For this entry we calculated the static permittivity, electronic permittivity, minimum direct gap and effective electron mass of 13 crystals of space group R3, using PBEsol as implemented in VASP.

```
crystal     static relative permittivity  electronic relative permittivity  minimum direct gap (eV)  electron mass (mₑ)
MgTi2GeO6                           87.7                              7.31                    1.941               2.228
NaTi2BiO6                           71.7                              6.74                    2.741               1.548
ZnSnBi2O6                           33.5                              6.09                    3.228               1.070
Sc2AlGaS6                           24.3                              9.15                    1.837               1.058
Mg2TiSnO6                           14.8                              4.39                    3.183               0.792
ZrTiCd2O6                           29.5                              5.69                    2.392               0.458
LuYAl2O6                            16.8                              3.99                    4.218               0.442
LuScAlInO6                          15.1                              4.38                    3.586               0.420
Al3InO6                             11.7                              3.70                    3.765               0.357
MgHfZnSnO6                          17.0                              4.34                    3.163               0.328
AlGa3O6                             13.8                              4.06                    3.481               0.273
MgCdSn2O6                           11.6                              4.37                    1.809               0.224
AlIn3O6                             12.9                              4.59                    1.826               0.204
```

No crystal in the table has an effective electron mass above that of MgTi2GeO6 (2.228 mₑ) or below that of AlIn3O6 (0.204 mₑ). There is a rough trend in the table: a larger effective electron mass mostly comes with a higher static permittivity. For Mg2TiSnO6 and MgHfZnSnO6 the rule breaks down. The effective electron mass is 0.792 mₑ for Mg2TiSnO6 and 0.328 mₑ for MgHfZnSnO6, while the static permittivity is 14.8 for Mg2TiSnO6 and 17.0 for MgHfZnSnO6, so the static permittivity of Mg2TiSnO6 is lower.